Point defects in crystals that contain tin: calculated change in volume per atom and distance to the site's neighbours

For 9 point defects in crystals that contain tin, the change in volume per atom and distance to the site's neighbours were calculated with PET-OMat-S in UPET 0.3.1. The values are collected in the following table.

```
crystal    crystal structure                      defect  change in volume (%)  mean distance to neighbours (Å)
CuAu2Sn3               P-31m                      25% Ga                  0.31                             2.86
CuAuSn2                 P3m1                    11.1% Li                 -0.49                             2.85
Sn4Se3S5                  Cm                    12.5% Bi                  2.26                             2.82
Si5GeSn2                Cmm2  Sb-doped, cell of 32 atoms                  2.01                             2.74
Si13Sn                    R3  Co-doped, cell of 28 atoms                 -1.52                             2.31
KLiSnN2                P-4m2  Bi-doped, cell of 30 atoms                  2.30                             2.29
HfZn2SnO6                 R3                    12.5% Ag                  1.63                             2.21
Ca2Sn3O8                C2/m  Ta-doped, cell of 26 atoms                  0.05                             2.03
SnC                     P3m1                     8.33% N                  0.18                             1.53
```

With 2.30 %, the change in volume per atom of Bi-doped KLiSnN2 is the largest in the table. That of Co-doped Si13Sn, -1.52 %, is the smallest. No clear trend connects the distance to the site's neighbours with the change in volume per atom among these crystals. Co-doped Si13Sn and Bi-doped KLiSnN2 differ little in distance to the site's neighbours (2.31 Å and 2.29 Å) but markedly in change in volume per atom (-1.52 % and 2.30 %).